Crystals that contain tantalum: density, volume per atom and shear modulus

This table collects density, volume per atom and shear modulus for 8 crystals that contain tantalum, each calculated with SevenNet-0 in SevenNet 0.13.0.

| crystal | structure | density (g/cm³) | volume per atom (Å³) | shear modulus (GPa) |
|---|---|---|---|---|
| Ta6CN2 | P312 | 15.125 | 13.732 | 79 |
| TaC | P6_3/mmc | 12.174 | 13.160 | 48 |
| TaNb4Ru5 | C2/m | 10.838 | 16.209 | 13 |
| MgTa2O6 | P-42_1m | 7.470 | 11.911 | 79 |
| Ba2TaSbO6 | P4/mmm | 7.269 | 15.382 | 55 |
| TaSbO5 | Amm2 | 6.414 | 14.154 | 67 |
| K2TaNbO6 | Fm-3m | 5.627 | 13.223 | 107 |
| K2TaNbS6 | Fm-3m | 3.969 | 22.777 | 33 |

K2TaNbO6 and TaNb4Ru5 mark the two ends of the range in shear modulus, with 107 GPa and 13 GPa. As a rule, the entries with a larger volume per atom are those with a lower shear modulus.

Ta6CN2 and TaC go against this: Ta6CN2 has the larger volume per atom of the two (13.732 Å³ against 13.160 Å³), yet its shear modulus is higher, 79 GPa against 48 GPa. Averaged over the 4 crystals that contain oxygen, the shear modulus is 77 GPa. The remaining crystals average 43 GPa.